# Calculated elastic constant C44, volume per atom, elastic constant C11 and elastic constant C12 of crystals with the antifluorite structure

Calculated values of elastic constant C44, volume per atom, elastic constant C11 and elastic constant C12 are tabulated for 10 crystals with the antifluorite structure. The method is r2SCAN and the program VASP 6.6.1.

\begin{tabular}{lrrrr}
\hline
crystal & C44 (GPa) & volume per atom (Å³) & C11 (GPa) & C12 (GPa) \\
\hline
Al2Co & 52.49 & 14.700 & 208 & 86 \\
Al2Ru & 44.65 & 16.430 & 197 & 107 \\
Cd2C & 24.85 & 16.642 & 194 & 49 \\
Al2Pd & 43.07 & 17.116 & 165 & 100 \\
Al2Pt & 50.74 & 17.123 & 193 & 118 \\
Rh2Sb & 51.05 & 17.952 & 265 & 133 \\
Mg2Cu & 9.20 & 20.150 & 80 & 34 \\
Mg2Pb & 32.90 & 26.476 & 75 & 24 \\
Ca2Si & 21.83 & 30.689 & 88 & 15 \\
K2S & 8.94 & 33.888 & 35 & 13 \\
\hline
\end{tabular}

Where the elastic constant C11 is higher, the volume per atom is mostly smaller. Compare Rh2Sb with Cd2C: the elastic constant C11 is 265 GPa and 194 GPa respectively, so Rh2Sb has the higher elastic constant C11, yet its volume per atom is larger (17.952 Å³ against 16.642 Å³).